**Transverse speed of sound and elastic constant C44 of crystals of space group P4/mmm**

The table lists the transverse speed of sound and elastic constant C44 of 9 crystals of space group P4/mmm. The values were calculated with SevenNet-l3i5 in SevenNet.

| crystal | transverse speed of sound (km/s) | C44 (GPa) |
|---|---|---|
| Ba2AlSbO6 | 3.9 | 117 |
| Ba2NbFeO6 | 3.7 | 85 |
| BaHf2SnO6 | 3.1 | 59 |
| Ti2MnFe | 2.8 | 39 |
| TaRuPb2O6 | 2.6 | 50 |
| V2FeRu | 2.5 | 42 |
| HfNbNi2 | 1.6 | 28 |
| NaEuZn2 | 1.4 | 14 |
| NaEuCd2 | 1.2 | 10 |

Ba2AlSbO6 has the highest elastic constant C44 in the table (117 GPa). The lowest belongs to NaEuCd2 (10 GPa). Most crystals with a higher transverse speed of sound also show a higher elastic constant C44. The tendency does not hold for Ti2MnFe and TaRuPb2O6. The transverse speed of sound of Ti2MnFe is higher: 2.8 km/s against 2.6 km/s. But its elastic constant C44 is lower: 39 GPa against 50 GPa. The mean elastic constant C44 is 87 GPa for the 3 crystals that contain barium. It is 30 GPa for the rest. Not every crystal listed here is known to be possible to make. Calculations of this kind cannot decide this, and some of the crystals exist only on paper.